**Volume per atom and density for a set of crystals that contain ruthenium**

For 10 crystals that contain ruthenium, we collect here the volume per atom and density as obtained from r2SCAN calculations carried out in VASP 6.6.1. Unlike the other columns, the mean atomic mass is fixed by the formula and needs no calculation.

| crystal | volume per atom (Å³) | mean atomic mass (u) | density (g/cm³) |
|---|---|---|---|
| IrRuO4 (P-42_1m) | 10.59 | 59.5 | 9.3 |
| NiRu (R-3m) | 12.25 | 79.9 | 10.8 |
| Co2NiRuSi8 (P4/mmm) | 13.19 | 41.9 | 5.3 |
| VRu (CsCl type) | 13.36 | 76.0 | 9.4 |
| Co2Ru3Mo3 (R32) | 13.60 | 88.6 | 10.8 |
| Ti2AlRu3 (P4/mmm) | 14.07 | 71.0 | 8.4 |
| Ru2Mo (C2/m) | 14.25 | 99.4 | 11.6 |
| Ta3NbRu4 (I4/mmm) | 15.86 | 130.0 | 13.6 |
| RuSe2 (Pa-3) | 17.74 | 86.3 | 8.1 |
| Lu3Ru2 (P6_3/m) | 22.12 | 145.4 | 10.9 |

In most cases, a crystal with a higher mean atomic mass than another also has a larger volume per atom. Among the departures from this tendency is NiRu. Its mean atomic mass of 79.9 u exceeds the 71.0 u of Ti2AlRu3, whereas its volume per atom (12.25 Å³) is smaller than the 14.07 Å³ found for Ti2AlRu3. At one end of the range stands Lu3Ru2, with a volume per atom of 22.12 Å³, and at the other IrRuO4, with 10.59 Å³.